Table of mean nearest-neighbour distance, maximum zone-centre phonon frequency without LO shift and minimum optical phonon frequency for crystals of two elements

The mean nearest-neighbour distance, maximum zone-centre phonon frequency without LO shift and minimum optical phonon frequency given here for 11 crystals of two elements come from PBE+D3 calculations in Quantum ESPRESSO 7.5. The formula, not the calculation, gives the mean atomic mass.

```
crystal     structure  mean nearest-neighbour distance (Å)  max. phonon at Γ, no LO shift (cm⁻¹)  min. optical phonon at Γ (cm⁻¹)  mean atomic mass (u)
BaIn2          P4/nmm                                3.276                                 124.6                            50.24                 122.3
Mg2Pb    antifluorite                                2.963                                 200.7                           171.38                  85.3
Mg2Sn    antifluorite                                2.920                                 214.3                           191.46                  55.8
LiAl3      Cu3Au type                                2.816                                 366.6                           217.12                  22.0
AlCu           P4/mmm                                2.577                                 276.8                           236.66                  45.3
LiCl         wurtzite                                2.349                                 385.0                            72.56                  21.2
AuCl         wurtzite                                2.325                                 306.8                           -75.55                 116.2
CuCl         wurtzite                                2.298                                 267.3                            36.86                  49.5
AlN          P6_3/mmc                                1.906                                 692.0                           217.65                  20.5
Al2O3            R-3c                                1.869                                 733.3                           290.65                  20.4
Li2O            Pn-3m                                1.778                                 781.6                          -132.88                  10.0
```

Crystals with a higher maximum zone-centre phonon frequency without LO shift mostly have a lower mean atomic mass. Against this, AuCl has a higher maximum zone-centre phonon frequency without LO shift than Mg2Sn (306.8 cm⁻¹ against 214.3 cm⁻¹) but a higher mean atomic mass (116.2 u against 55.8 u). The highest maximum zone-centre phonon frequency without LO shift belongs to Li2O (781.6 cm⁻¹), the lowest maximum zone-centre phonon frequency without LO shift to BaIn2 (124.6 cm⁻¹).

Where a frequency in the table is negative, the mode is imaginary and the structure as given is not stable.